The table below lists volume per atom, band gap and density for 10 crystals that contain zinc, all calculated with PBE+D3(BJ) in SIESTA 5.4.2.

```
crystal      structure  volume per atom (Å³)  band gap (eV)  density (g/cm³)
CaZnSi2O6         C2/c                11.129          4.253             3.84
ZnCO3             R-3c                 9.559          3.792             4.36
MgZnGe2O6           R3                10.177          2.629             5.40
CdZnS2           P-4m2                22.544          1.610             4.45
MgZnTe2           P3m1                31.497          1.450             4.55
Zn3CdSe4         P-43m                23.963          1.238             5.41
ZnSnO3             R3c                11.628          1.044             6.63
ZnCdTe2            R3m                31.872          0.837             5.64
ZnCdAs4           F222                22.778          0.553             5.80
ZnIn2Te2Se2       Fmm2                30.637          0.423             5.48
```

If you compare crystals two at a time, the one with the larger volume per atom mostly has the smaller band gap. Look at MgZnTe2 and ZnCdAs4 to see that the rule is not strict: MgZnTe2 has a larger volume per atom (31.497 Å³ against 22.778 Å³), but a larger band gap (1.450 eV against 0.553 eV). Of all entries, ZnCdTe2 has the largest volume per atom, at 31.872 Å³, and ZnCO3 the smallest, at 9.559 Å³. Averaged over the 4 crystals that contain oxygen, the volume per atom is 10.623 Å³, compared with 27.215 Å³ for the rest. With PBE+D3(BJ), calculated band gaps usually come out below the measured ones.